**Calculated minimum direct gap, ionisation energy and electron affinity of films with (110) faces**

We calculate the minimum direct gap, ionisation energy and electron affinity of 16 films with (110) faces with HSE06, using VASP, and collect the values in the table below. Before these calculations, we relax all crystal structures with PBE.

| crystal | crystal structure | film | minimum direct gap (eV) | ionisation energy (eV) | electron affinity (eV) |
|---|---|---|---|---|---|
| NaBr(110) | rock salt | 4.3 Å | 5.05 | 7.12 | 2.07 |
| MgZnO2(110) | P4/mmm | 8.6 Å | 4.05 | 5.64 | 2.85 |
| BeSiN2(110) | I-42d | 7.2 Å | 3.84 | 6.95 | 3.34 |
| C(110) | diamond | 6.3 Å, H-capped | 3.01 | 3.96 | 0.95 |
| CaSe(110) | rock salt | 8.4 Å | 2.89 | 5.06 | 2.18 |
| Ba2S3(110) | I4_1md | 6.5 Å | 2.71 | 4.58 | 1.88 |
| SiC(110) | zinc blende | 13.9 Å, H-capped | 2.69 | 5.70 | 3.10 |
| ScAlN2(110) | P4/mmm | 8.7 Å | 2.46 | 4.30 | 1.84 |
| CuInS2(110) | I-42d | 3.9 Å | 2.30 | 6.03 | 3.73 |
| CdTe(110) | zinc blende | 9.3 Å | 2.12 | 5.82 | 3.70 |
| CdO(110) | zinc blende | 7.3 Å | 1.75 | 6.60 | 4.85 |
| InN(110) | zinc blende | 5.4 Å | 1.45 | 5.81 | 4.47 |
| InAs(110) | zinc blende | 8.7 Å | 1.40 | 5.29 | 3.90 |
| GaSb(110) | zinc blende | 6.6 Å | 1.11 | 4.97 | 4.25 |
| InSb(110) | zinc blende | 14.1 Å | 0.97 | 4.90 | 3.93 |
| Ga2BiSb(110) | I-42d | 8.9 Å | 0.93 | 4.56 | 3.76 |

The electron affinity ranges from 0.95 eV for C(110) to 4.85 eV for CdO(110). In general, the minimum direct gap falls as the electron affinity rises, although not in every case. The tendency does not hold between BeSiN2(110) and ScAlN2(110): the electron affinity is 3.34 eV for BeSiN2(110) and 1.84 eV for ScAlN2(110), but the minimum direct gap is 3.84 eV for BeSiN2(110) and 2.46 eV for ScAlN2(110), so BeSiN2(110) has the larger minimum direct gap. CdO(110) and Ga2BiSb(110) also depart from the tendency: CdO(110) has the larger electron affinity (4.85 eV against 3.76 eV), yet its minimum direct gap is larger (1.75 eV against 0.93 eV). Averaged over the 4 crystals that contain indium, the electron affinity is 4.01 eV, compared with 2.90 eV for the rest.